PBE calculations in the unnamed plane-wave code supplied the substitution energy, distance to the site's neighbours and change in volume per atom of the 8 zinc-doped crystals in the following table.

```
crystal   crystal structure                      defect  substitution energy (eV)  mean distance to neighbours (Å)  change in volume (%)
InAgSe2               I-42d  Zn-doped, cell of 32 atoms                    -0.232                           2.5428                 -0.06
Ag4Br3Cl              Pm-3m  Zn-doped, cell of 32 atoms                     0.287                           2.7525                 -0.08
GaSn                  I-4m2  Zn-doped, cell of 32 atoms                     0.366                           2.7936                 -0.99
AlIn5As6                 Cm  Zn-doped, cell of 24 atoms                     0.490                           2.4937                 -2.44
VSi2                 P6_422  Zn-doped, cell of 27 atoms                     1.012                           2.6054                  0.83
Co9S8                 Fm-3m  Zn-doped, cell of 34 atoms                     1.157                           2.4302                  1.80
Al2GaP3                  Cm  Zn-doped, cell of 24 atoms                     1.467                           2.3797                 -0.28
MgGeO3                  R-3  Zn-doped, cell of 40 atoms                     2.852                           2.1675                  0.30
```

Of the crystals in the table, Zn-doped GaSn has the largest distance to the site's neighbours, at 2.7936 Å, and Zn-doped MgGeO3 the smallest, at 2.1675 Å. The distance to the site's neighbours and the substitution energy broadly run against each other: crystals whose distance to the site's neighbours is larger mostly have a lower substitution energy. The tendency fails for Zn-doped GaSn relative to Zn-doped InAgSe2: the distance to the site's neighbours is larger for Zn-doped GaSn (2.7936 Å, as against 2.5428 Å), whereas the substitution energy is higher (0.366 eV, as against -0.232 eV).

The defects are treated as neutral, and the pure elements serve as the reference for the atoms exchanged.